# Crystals of space group P-4m2: density, formation energy and mean nearest-neighbour distance

For 19 crystals of space group P-4m2, density, formation energy and mean nearest-neighbour distance were calculated with PBE using VASP 6.6.1. The results are given below. The mean atomic mass follows directly from the composition and is not a calculation result.

| crystal | density (g/cm³) | formation energy (eV/atom) | mean atomic mass (u) | mean nearest-neighbour distance (Å) |
|---|---|---|---|---|
| ZrHfTi2O8 | 6.34 | −3.1511 | 41 | 1.99 |
| Zr2NbSiO8 | 5.46 | −2.6908 | 36 | 1.98 |
| Ta2MoSiO8 | 8.10 | −2.0318 | 51 | 1.98 |
| Zr2HfTiS8 | 4.57 | −1.2127 | 55 | 2.52 |
| MgMnSe2 | 3.82 | −0.8592 | 59 | 2.54 |
| ZrHfAlAsTe2 | 7.93 | −0.7674 | 104 | 2.86 |
| ZrSnS4 | 4.24 | −0.7467 | 56 | 2.53 |
| La2InAgSb4 | 7.28 | −0.6586 | 123 | 3.17 |
| Zn3CdTe2Se2 | 5.35 | −0.5454 | 90 | 2.60 |
| Nb3SnS8 | 4.58 | −0.5190 | 54 | 2.50 |
| Nb4Ir3P8 | 8.56 | −0.4867 | 80 | 2.48 |
| Eu3LuCd2Hg2 | 9.22 | −0.4288 | 157 | 3.29 |
| AlGaIn2As4 | 4.91 | −0.3093 | 78 | 2.55 |
| In2AsP | 4.97 | −0.2294 | 84 | 2.62 |
| AlGa2InSb4 | 5.04 | −0.1381 | 96 | 2.72 |
| Al6BiSb5 | 4.41 | −0.1250 | 82 | 2.71 |
| Sc2Cu3Ru3C2 | 7.67 | −0.0818 | 61 | 2.16 |
| AlIn2AuSb4 | 5.89 | −0.0364 | 118 | 2.75 |
| YZnTlC2 | 6.55 | 0.8346 | 77 | 2.41 |

- The data show a tendency for mean atomic mass to increase with mean nearest-neighbour distance: entries with a larger mean nearest-neighbour distance mostly have a higher mean atomic mass.
- MgMnSe2 and Nb4Ir3P8 do not follow this tendency. MgMnSe2 has the larger mean nearest-neighbour distance (2.54 Å against 2.48 Å), but its mean atomic mass is lower (59 u against 80 u).
- Zr2HfTiS8 and Sc2Cu3Ru3C2 also depart from the tendency. Zr2HfTiS8 has the larger mean nearest-neighbour distance, 2.52 Å compared with 2.16 Å, but its mean atomic mass of 55 u is lower than the 61 u of Sc2Cu3Ru3C2.